# Results: maximum atomic spin moment and density of states near the Fermi level for crystals of space group R3m

I used SIESTA with AM05 to calculate the maximum atomic spin moment and density of states near the Fermi level of the 10 crystals of space group R3m in this table. The geometries come from an earlier relaxation with PBE.

```
crystal      max. spin moment of an atom (μB)  DOS within 0.2 eV of the Fermi level (states/eV per atom)
CrRuCN                                    1.8                                                      0.807
Al2CoCu                                   1.0                                                      0.796
Cs2MoBr3Cl3                               1.7                                                      0.739
VCrCN                                     1.7                                                      0.733
RuBiO3                                    0.0                                                      0.669
K2MoBr3Cl3                                1.7                                                      0.622
Na2MoBr3Cl3                               1.7                                                      0.602
CrMoCN                                    1.4                                                      0.407
CrWCN                                     1.2                                                      0.275
MnBiO3                                    3.6                                                      0.132
```

The density of states near the Fermi level and the maximum atomic spin moment do not appear to be related in any clear way here. The maximum atomic spin moment ranges from 0.0 μB for RuBiO3 to 3.6 μB for MnBiO3.